The table lists substitution energy, change in volume per atom and distance to the site's neighbours for 9 point defects in crystals that contain tin. All values were calculated at the PBEsol level with the unnamed code.

```
crystal,crystal structure,defect,substitution energy (eV),change in volume (%),mean distance to neighbours (Å)
GeSn2Te4,P-1,"Bi-doped, cell of 35 atoms",0.15,0.8,3.1137
GeSn,zinc blende,"In-doped, cell of 32 atoms",0.27,-0.2,2.6218
SnS2,Fd-3m,"Re-doped, cell of 24 atoms",0.81,-0.7,2.3858
Cu2ZnSnSe4,I-4,"Re-doped, cell of 40 atoms",2.71,-1.4,2.3762
Ge3Sn,Pmn2_1,"Al-doped, cell of 32 atoms",0.04,-1.5,2.4731
FeCu2SnS4,Fmm2,"Al-doped, cell of 32 atoms",-1.63,-1.7,2.2853
Si2Ge2SnC,Cm,"Al-doped, cell of 36 atoms",-0.93,-1.7,2.3221
CdCu2SnSe4,I-42m,"Al-doped, cell of 32 atoms",-1.05,-1.8,2.4173
Si13Sn,R3,"B-doped, cell of 28 atoms",0.76,-3.2,2.1060
```

The largest change in volume per atom in the table is that of Bi-doped GeSn2Te4 (0.8 %), the smallest that of B-doped Si13Sn (-3.2 %). A larger distance to the site's neighbours mostly goes with a larger change in volume per atom. The tendency does not hold for Al-doped Ge3Sn compared with Re-doped SnS2. Although Al-doped Ge3Sn has the larger distance to the site's neighbours (2.4731 Å, against 2.3858 Å for Re-doped SnS2), its change in volume per atom of -1.5 % is smaller than the -0.7 % of Re-doped SnS2. Likewise, Al-doped CdCu2SnSe4 (distance to the site's neighbours 2.4173 Å, change in volume per atom -1.8 %) and Re-doped Cu2ZnSnSe4 (distance to the site's neighbours 2.3762 Å, change in volume per atom -1.4 %) do not follow the tendency: Al-doped CdCu2SnSe4 has the larger distance to the site's neighbours, but its change in volume per atom is smaller. For the 4 entries that contain germanium, the mean change in volume per atom is -0.7 %. It is -1.8 % for all other entries. The defect energies assume neutral defects and exchange of atoms with the pure elements.